The table below lists the mean nearest-neighbour distance, density of states near the Fermi level and density of 13 crystals that contain iridium, as calculated with PBEsol in VASP 6.6.1.

| crystal | mean nearest-neighbour distance (Å) | DOS within 0.2 eV of the Fermi level (states/eV per atom) | density (g/cm³) |
|---|---|---|---|
| SrIr2PbO6 (P-6m2) | 2.17 | 0.5 | 9.578 |
| IrSi (wurtzite) | 2.30 | 0.5 | 9.757 |
| AlCuIr (half-Heusler) | 2.44 | 0.4 | 10.498 |
| TiIrRu2Si4 (Pm) | 2.46 | 0.4 | 8.534 |
| PdIrGe2 (Pmc2_1) | 2.47 | 0.2 | 11.804 |
| Nb3IrSi4 (Pm) | 2.49 | 0.5 | 8.199 |
| Al4Ni2CuIr (Pmm2) | 2.49 | 0.3 | 7.994 |
| NiIr2SiGe2 (P3m1) | 2.50 | 0.5 | 12.130 |
| Al4NiPtIr2 (Pm) | 2.50 | 0.5 | 11.403 |
| TaCoNiIr (Pmmm) | 2.60 | 0.7 | 15.892 |
| IrRu5 (R32) | 2.64 | 0.8 | 14.371 |
| Pd3Ir (C2/c) | 2.68 | 1.5 | 14.799 |
| IrMo (WC type) | 2.73 | 0.8 | 16.432 |

Of the crystals listed, IrMo has the highest density, 16.432 g/cm³, and Al4Ni2CuIr the lowest, 7.994 g/cm³. A tendency can be seen in the table: a larger mean nearest-neighbour distance mostly comes with a higher density. Not every pair follows this pattern. For Al4Ni2CuIr the mean nearest-neighbour distance is 2.49 Å and for IrSi it is 2.30 Å, so Al4Ni2CuIr has the larger mean nearest-neighbour distance, yet the density of Al4Ni2CuIr, 7.994 g/cm³, is lower than the 9.757 g/cm³ of IrSi.